Calculated density, mean nearest-neighbour distance and Fermi velocity of elemental crystals

Each of the 11 elemental crystals in the table was calculated with LDA in CP2K 2026.2, and the columns give the resulting density, mean nearest-neighbour distance and Fermi velocity.

```
crystal,density (g/cm³),mean nearest-neighbour distance (Å),mean Fermi velocity (×10⁵ m/s)
In (bcc),7.608,3.193,15.3
Zn (hcp),7.872,2.563,15.0
Bi (I4_1/amd),10.893,3.209,14.8
In (I4_1/amd),7.396,3.010,13.3
Cu (hcp),9.495,2.495,10.0
Ga (Cmce),6.244,2.460,8.1
Fe (hcp),9.662,2.360,3.8
Ti (bcc),4.974,2.748,3.3
Ti (hcp),4.912,2.814,2.8
Y (hcp),4.910,3.443,2.6
Sc (hcp),3.267,3.130,2.5
```

Crystals with a higher density mostly have a higher Fermi velocity as well, though not without exception. The tendency does not hold for Fe and In (bcc). With 9.662 g/cm³ against 7.608 g/cm³, Fe leads in density, while its Fermi velocity of 3.8 ×10⁵ m/s is lower than the 15.3 ×10⁵ m/s of In (bcc). Cu and Fe have nearly the same density, 9.495 g/cm³ and 9.662 g/cm³, but clearly different Fermi velocity: 10.0 ×10⁵ m/s against 3.8 ×10⁵ m/s.